Listed below are the calculated maximum atomic spin moment and gap between filled and empty levels of 9 point defects in crystals that contain germanium. All values come from HSE06 calculations carried out in the unnamed plane-wave code.

| crystal | crystal structure | defect | max. spin moment of an atom (μB) | gap between filled and empty levels (eV) |
|---|---|---|---|---|
| GeO2 | Pbcn | Cu-doped, cell of 24 atoms | 0.579 | 0.829 |
| ZnAg2GeSe4 | I-4 | Cl-doped, cell of 32 atoms | 0.233 | 0.644 |
| CdGeP2 | I-42d | Ta-doped, cell of 32 atoms | 0.486 | 0.686 |
| Sr2GeO4 | Ama2 | F-doped, cell of 42 atoms | 0.126 | 1.996 |
| MgGeN2 | Pna2_1 | Ga-doped, cell of 32 atoms | 0.497 | 0.877 |
| Sc2Ge2O7 | C2/m | B-doped, cell of 33 atoms | 0.618 | 2.677 |
| Ge3N4 | P6_3/m | Au-doped, cell of 42 atoms | 0.359 | 1.342 |
| GeTe | R3m | Mo-doped, cell of 32 atoms | 3.057 | 0.000 |
| Sr3GeO5 | P-43m | Ge vacancy, cell of 35 atoms | 0.720 | 2.412 |

The maximum atomic spin moment and the gap between filled and empty levels show no clear relation in this table. The largest gap between filled and empty levels in the table belongs to B-doped Sc2Ge2O7, at 2.677 eV, and the smallest to Mo-doped GeTe, at 0.000 eV. The 4 crystals that contain oxygen have a mean gap between filled and empty levels of 1.978 eV, while the others have a mean of 0.710 eV.